**Calculated shear modulus, Debye temperature, volume per atom and Poisson's ratio for crystals of space group P3m1**

I ran PET-OMat-S calculations in UPET for 8 crystals of space group P3m1, and the table gives the resulting shear modulus, Debye temperature, volume per atom and Poisson's ratio.

```
crystal     shear modulus (GPa)  elastic Debye temperature (K)  volume per atom (Å³)  Poisson's ratio
In2Pd2Bi                  19.17                         168.08                 22.40             0.38
AlIn5As3N3                27.64                         266.62                 21.30             0.33
AlCuPt                    48.47                         288.83                 14.34             0.35
Ti2WSiC4                  60.64                         462.31                 12.54             0.35
CoNiPt2                   69.38                         296.82                 13.60             0.35
Co5CuPt2                  85.00                         374.84                 12.49             0.30
TiCrN                     88.08                         585.92                 10.94             0.30
NbSi2C3                  103.64                         711.07                 11.80             0.27
```

In terms of Poisson's ratio, In2Pd2Bi was at the top with 0.38 and NbSi2C3 at the bottom with 0.27. There was a general tendency for a higher Poisson's ratio to go with a lower shear modulus. One exception was Ti2WSiC4: its Poisson's ratio was higher than that of AlIn5As3N3 (0.35 against 0.33), yet its shear modulus was higher (60.64 GPa against 27.64 GPa).